The table lists surface energy and mean nearest-neighbour distance for 8 films with (11-20) faces that contain nitrogen. All values were calculated with PET-OMat-S in UPET.

| crystal | crystal structure | film | surface energy (J/m²) | mean nearest-neighbour distance (Å) |
|---|---|---|---|---|
| ZrTiN2(11-20) | P-6m2 | 9.1 Å | 2.058 | 2.10 |
| HfWN2(11-20) | P-6m2 | 5.9 Å | 1.939 | 2.08 |
| AlGaIn2N4(11-20) | P3m1 | 6.7 Å | 1.275 | 1.94 |
| ZnSiN2(11-20) | R3m | 9.2 Å | 1.009 | 1.77 |
| NaGeN(11-20) | P6_3mc | 6.2 Å | 0.696 | 2.04 |
| B3PN2(11-20) | P3m1 | 6.9 Å | 0.568 | 1.59 |
| In4AsP2N(11-20) | R3m | 8.1 Å | 0.397 | 2.42 |
| Sr2N(11-20) | R-3m | 3.8 Å | 0.304 | 2.37 |

For these crystals, the mean nearest-neighbour distance and the surface energy appear unrelated.